We calculated the band gap on the k-point mesh and lattice parameter c of 11 crystals of space group P4_2nm that contain fluorine. The method was PBE+U, and the program was VASP 6.6.1. The results are in the table. A gap below 0.1 eV counts as zero.

```json
[
  {"crystal": "NaVNiF6", "gap on the k-point mesh (eV)": 2.59, "c (Å)": 9.577},
  {"crystal": "LiMnCrF6", "gap on the k-point mesh (eV)": 3.04, "c (Å)": 9.454},
  {"crystal": "NaNiRhF6", "gap on the k-point mesh (eV)": 1.72, "c (Å)": 9.615},
  {"crystal": "NaFePdF6", "gap on the k-point mesh (eV)": 1.26, "c (Å)": 9.883},
  {"crystal": "NaZnCoF6", "gap on the k-point mesh (eV)": 1.91, "c (Å)": 9.627},
  {"crystal": "TlCoRhF6", "gap on the k-point mesh (eV)": 0.99, "c (Å)": 9.956},
  {"crystal": "NaCrCoF6", "gap on the k-point mesh (eV)": 3.34, "c (Å)": 9.594},
  {"crystal": "MnCoNiF6", "gap on the k-point mesh (eV)": 3.34, "c (Å)": 9.625},
  {"crystal": "LiScCoF6", "gap on the k-point mesh (eV)": 3.60, "c (Å)": 9.464},
  {"crystal": "LiMnPdF6", "gap on the k-point mesh (eV)": 0.40, "c (Å)": 9.943},
  {"crystal": "LiNiPtF6", "gap on the k-point mesh (eV)": 0.42, "c (Å)": 9.803}
]
```

We saw a tendency in the table. Where the band gap on the k-point mesh was larger, the lattice parameter c was mostly smaller. The tendency failed for MnCoNiF6 and NaVNiF6. MnCoNiF6 had a larger band gap on the k-point mesh (3.34 eV against 2.59 eV). But its lattice parameter c of 9.625 Å was larger than the 9.577 Å of NaVNiF6. The band gap on the k-point mesh was largest for LiScCoF6 (3.60 eV) and smallest for LiMnPdF6 (0.40 eV). Among the crystals that contain cobalt, 5 in all, the band gap on the k-point mesh averaged 2.64 eV. The remaining crystals averaged 1.57 eV.